For 9 crystals of space group I4/m we computed the density and volume per atom with PET-MAD-S 1.6 in UPET, and the results are collected in the table. The mean atomic mass is not a calculated property here. It is taken straight from the composition given by the formula.

```
crystal,density (g/cm³),mean atomic mass (u),volume per atom (Å³)
WMo4,11.88,114,15.86
ZnCu4,8.95,64,11.85
ScAg4,8.86,95,17.86
Zr4HfN5,8.45,61,12.06
CdSn4Se5,6.13,98,26.61
Sr2ZrTiO6,5.29,41,12.88
Sc4InN5,5.23,36,11.58
Sc4GaN5,4.83,32,10.98
Sc4AlN5,4.29,28,10.73
```

- The highest density belongs to WMo4 (11.88 g/cm³), the lowest density to Sc4AlN5 (4.29 g/cm³).
- The density and the mean atomic mass broadly move together here. Where the density is higher, the mean atomic mass is mostly higher too.
- The tendency does not hold for ZnCu4 and CdSn4Se5. The density of ZnCu4 is higher, 8.95 g/cm³ compared with 6.13 g/cm³, but its mean atomic mass, 64 u, is lower than that of CdSn4Se5, 98 u.
- It can seem odd that CdSn4Se5 is less dense than ZnCu4 while having heavier atoms. The explanation is the volume per atom, 26.61 Å³ for CdSn4Se5 against 11.85 Å³ for ZnCu4.
- The mean density is 5.70 g/cm³ among the 4 crystals that contain nitrogen and 8.22 g/cm³ among the rest.